### Point defects in crystals that contain silicon: gap between filled and empty levels and maximum atomic spin moment

The table lists gap between filled and empty levels and maximum atomic spin moment for 9 point defects in crystals that contain silicon. All values were calculated with HSE06 in VASP 6.6.1.

```
crystal   crystal structure                                      defect  gap between filled and empty levels (eV)  max. spin moment of an atom (μB)
MgSiN2               Pna2_1                  Se-doped, cell of 32 atoms                                     1.505                              0.15
Si3Sn3N8                 C2   N vacancy (site 3 of 4), cell of 27 atoms                                     0.953                              0.17
Si5GeN8                 I-4  Si vacancy (site 1 of 2), cell of 27 atoms                                     1.538                              0.56
Si3N4                P6_3/m                  Ir-doped, cell of 42 atoms                                     1.762                              0.58
Si3Bi2O9             P6_3/m                  Ti-doped, cell of 28 atoms                                     3.388                              0.87
SiC             zinc blende                   V-doped, cell of 54 atoms                                     1.392                              1.01
SiO2               P4_2/mnm                  Cr-doped, cell of 48 atoms                                     2.061                              1.98
Y2Si2O7                C2/m                  Fe-doped, cell of 33 atoms                                     2.090                              3.38
Ni2SiO4              spinel                  Fe-doped, cell of 28 atoms                                     3.024                              3.66
```

- Maximum atomic spin moment and gap between filled and empty levels go together, as a rule. A larger maximum atomic spin moment mostly comes with a larger gap between filled and empty levels.
- Compare V-doped SiC with the Si vacancy in Si5GeN8. The maximum atomic spin moment is 1.01 μB for V-doped SiC and 0.56 μB for the Si vacancy in Si5GeN8. The gap between filled and empty levels is 1.392 eV and 1.538 eV. So V-doped SiC has the larger maximum atomic spin moment and yet the smaller gap between filled and empty levels.
- Averaged over the 4 crystals that contain oxygen, the gap between filled and empty levels is 2.641 eV. Over all other crystals it is 1.430 eV.